### Calculated densities of states near the Fermi level of crystals of three elements

Calculated densities of states near the Fermi level for 16 crystals of three elements. Method: revPBE. Code: GPAW. Structures were relaxed beforehand with a different method, PBE+D3(BJ). The mean atomic mass column comes from the formula, not from the calculations.

<table>
<tr><th>crystal</th><th>structure</th><th>mean atomic mass (u)</th><th>DOS within 0.2 eV of the Fermi level (states/eV per atom)</th></tr>
<tr><td>WAsI</td><td>P-6m2</td><td>128.6</td><td>0.767</td></tr>
<tr><td>InAuSe2</td><td>P3m1</td><td>117.4</td><td>0.188</td></tr>
<tr><td>TaWSe4</td><td>P-6m2</td><td>113.4</td><td>0.429</td></tr>
<tr><td>GaAuSe2</td><td>P3m1</td><td>106.2</td><td>0.353</td></tr>
<tr><td>Re2TeS3</td><td>P3m1</td><td>99.4</td><td>0.805</td></tr>
<tr><td>TaGaSe4</td><td>P2/m</td><td>94.4</td><td>0.291</td></tr>
<tr><td>VReSe4</td><td>P-6m2</td><td>92.2</td><td>0.853</td></tr>
<tr><td>TiReSe4</td><td>P-6m2</td><td>91.7</td><td>0.726</td></tr>
<tr><td>TaReS4</td><td>P-6m2</td><td>82.6</td><td>0.723</td></tr>
<tr><td>TaWS4</td><td>P-6m2</td><td>82.2</td><td>0.386</td></tr>
<tr><td>TaMoS4</td><td>P-6m2</td><td>67.5</td><td>0.388</td></tr>
<tr><td>TaMoS4</td><td>Cm</td><td>67.5</td><td>0.445</td></tr>
<tr><td>TiTaS4</td><td>P-6m2</td><td>59.5</td><td>0.483</td></tr>
<tr><td>TiSeS</td><td>P3m1</td><td>53.0</td><td>0.240</td></tr>
<tr><td>NbMoS4</td><td>Cm</td><td>52.8</td><td>0.488</td></tr>
<tr><td>VPC2</td><td>P6_3mc</td><td>26.5</td><td>0.653</td></tr>
</table>

In this table, mean atomic mass does not track density of states near the Fermi level in any visible way. VReSe4 has the highest density of states near the Fermi level in the table, 0.853 states/eV per atom. InAuSe2 has the lowest, 0.188 states/eV per atom.